In this experiment 10 crystals that contain tantalum were calculated with SCAN in VASP, and their minimum direct gap and mean nearest-neighbour distance are set out below. Calculations such as these leave open whether all of the crystals can be produced. Some exist only on paper.

| crystal | minimum direct gap (eV) | mean nearest-neighbour distance (Å) |
|---|---|---|
| LiTaNbHO6 (R3) | 3.7 | 1.748 |
| Mg2ScTaO6 (Pmm2) | 3.1 | 1.911 |
| NaLiTaNbO6 (R3) | 3.7 | 1.966 |
| LiTaNbAgO6 (R3) | 2.5 | 1.977 |
| LaLuTa2O8 (P2) | 4.7 | 1.979 |
| CaTaNO2 (P4mm) | 2.7 | 2.014 |
| Sr2ScTaO6 (Pmm2) | 2.2 | 2.109 |
| BaTa2Bi2O9 (I4/mmm) | 2.8 | 2.110 |
| NaTaN2 (R-3m) | 2.2 | 2.197 |
| LaTaSn2O6 (Fm-3m) | 1.5 | 2.219 |

No crystal in the table exceeds LaTaSn2O6 in mean nearest-neighbour distance (2.219 Å), and none falls below LiTaNbHO6 (1.748 Å). On the whole, the minimum direct gap is smaller where the mean nearest-neighbour distance is larger.

An exception is LaLuTa2O8: its mean nearest-neighbour distance is larger than that of Mg2ScTaO6 (1.979 Å against 1.911 Å), yet its minimum direct gap is larger (4.7 eV against 3.1 eV). The same holds for BaTa2Bi2O9 relative to LiTaNbAgO6. Its mean nearest-neighbour distance is larger (2.110 Å against 1.977 Å), while its minimum direct gap is larger (2.8 eV against 2.5 eV). LiTaNbAgO6 and LaLuTa2O8 are close in mean nearest-neighbour distance, at 1.977 Å and 1.979 Å, yet distinctly apart in minimum direct gap, at 2.5 eV and 4.7 eV.